The bulk modulus, longitudinal speed of sound and elastic constant C33 below were calculated for 17 crystals of four elements with PBEsol, using the unnamed code.

```
crystal             bulk modulus (GPa)  longitudinal speed of sound (km/s)  C33 (GPa)
Mg2AlAgTe4 (I-42m)                42.0                               3.635       53.0
LiAl2AgSe4 (I-4)                  48.8                               4.112       61.0
GaInBiAs (R3m)                    47.6                               3.440       87.0
Al2GaBiAs2 (P3m1)                 57.9                               4.339      117.6
MgGePN (P3m1)                     81.6                               6.194      155.0
InBSbN (R3m)                      95.9                               5.032      214.0
Zr2AuRhSn2 (R3m)                 133.0                               4.787      222.6
TiNbAlW (P4mm)                   170.7                               5.484      230.1
YAg2B2C (I4/mmm)                 149.3                               5.614      268.0
Li5MoAs2N (P4/mmm)                78.7                               6.032      293.6
NaLaTi2O6 (P4/mmm)               192.9                               7.997      342.2
SrCaTa2O6 (P4/mmm)               200.2                               6.227      420.9
Ta2Nb2CN (P3m1)                  260.8                               6.049      458.5
TaNbMoC2 (R3m)                   290.1                               6.757      481.7
ZrTiVN3 (I4mm)                   279.2                               8.739      514.9
TaWMo2N2 (P4mm)                  337.8                               6.433      535.0
Nb4MoC2N3 (P-6m2)                333.4                               8.527      823.9
```

The longitudinal speed of sound ranges from 3.440 km/s for GaInBiAs to 8.739 km/s for ZrTiVN3. In most cases, a crystal with a higher elastic constant C33 also has a higher longitudinal speed of sound. One exception is TiNbAlW compared with MgGePN: a higher elastic constant C33 (230.1 GPa against 155.0 GPa), but a lower longitudinal speed of sound (5.484 km/s against 6.194 km/s). Likewise, Ta2Nb2CN has a higher elastic constant C33 than NaLaTi2O6 (458.5 GPa against 342.2 GPa), yet its longitudinal speed of sound is lower, at 6.049 km/s against 7.997 km/s. Of the crystals, 4 contain aluminium. Their mean longitudinal speed of sound is 4.393 km/s, against 6.294 km/s for the others.